# Data on energy above the bulk and band gap for sheets that contain antimony

The table below holds the energy above the bulk and band gap of 13 sheets that contain antimony, obtained from LDA calculations performed in SIESTA.

| crystal | form | energy above the bulk (J/m²) | band gap (eV) |
|---|---|---|---|
| Sb2TeSeS | single layer | 0.42 | 0.932 |
| ScGe2SbSe5 | single layer | 0.39 | 0.808 |
| SnBiSbTe4 | single layer | 0.36 | 0.722 |
| Bi2Sb2Te5Se | single layer | 0.38 | 0.718 |
| BiSbTeSe2 | 2 layers | 0.42 | 0.558 |
| Sb2Te2Se | 3 layers | 0.42 | 0.349 |
| BiSbS3 | 3 layers | 0.32 | 0.316 |
| Sb2TeSe2 | 2 layers | 0.39 | 0.316 |
| GeSb2Te2S2 | single layer | 0.36 | 0.197 |
| ScSbTeSe2 | 2 layers | 0.64 | 0.000 |
| GaSbTeSe2 | 2 layers | 0.37 | 0.000 |
| ScSbTe2S | 2 layers | 0.71 | 0.000 |
| TaSbSe4 | 3 layers | 0.35 | 0.000 |

Knowing the band gap of a crystal in this table says little about its energy above the bulk.